### Band gap and ionisation energy of films that contain strontium

Values: band gap and ionisation energy of 11 films that contain strontium, obtained from PBE calculations run in CP2K 2026.2. The geometries come from an earlier relaxation with PBEsol.

| crystal | crystal structure | film | band gap (eV) | ionisation energy (eV) |
|---|---|---|---|---|
| BaSr2O3(10-10) | P-3m1 | 6.4 Å | 0.5 | 1.274 |
| BaSr4O5(010) | Immm | 10.4 Å | 2.5 | 3.420 |
| BaSrHgAs2(11-20) | P3m1 | 9.2 Å | 0.9 | 3.828 |
| SrAs2O6(11-20) | P-31m | 9.8 Å | 2.5 | 7.392 |
| Sr2HfTiO6(100) | I4/m | 5.6 Å | 3.6 | 5.332 |
| Sr2TiSnO6(100) | I4/m | 5.6 Å | 3.1 | 5.498 |
| BaSrTiO4(100) | I4mm | 9.8 Å | 1.7 | 3.705 |
| SrCa3O4(11-20) | R-3m | 5.2 Å | 1.4 | 3.073 |
| SrCd2As2(10-11) | P-3m1 | 10.2 Å | 0.6 | 3.806 |
| SrTaNO2(010) | Pmc2_1 | 11.5 Å | 1.9 | 5.547 |
| SrCaSn(010) | Pnma | 10.3 Å | 0.3 | 2.984 |

Of all entries, SrAs2O6(11-20) has the highest ionisation energy, at 7.392 eV, while BaSr2O3(10-10) has the lowest, at 1.274 eV. The ionisation energy mostly rises with the band gap: a larger band gap tends to come with a higher ionisation energy. The trend fails for BaSr4O5(010) against BaSrHgAs2(11-20). With the larger band gap (2.5 eV against 0.9 eV), BaSr4O5(010) has the lower ionisation energy (3.420 eV against 3.828 eV). The same holds for Sr2HfTiO6(100) relative to SrAs2O6(11-20): with 3.6 eV against 2.5 eV, Sr2HfTiO6(100) has the larger band gap, and its ionisation energy is nevertheless lower, at 5.332 eV against 7.392 eV. Averaged over the 4 crystals that contain barium, the ionisation energy is 3.057 eV, against 4.805 eV for the remainder.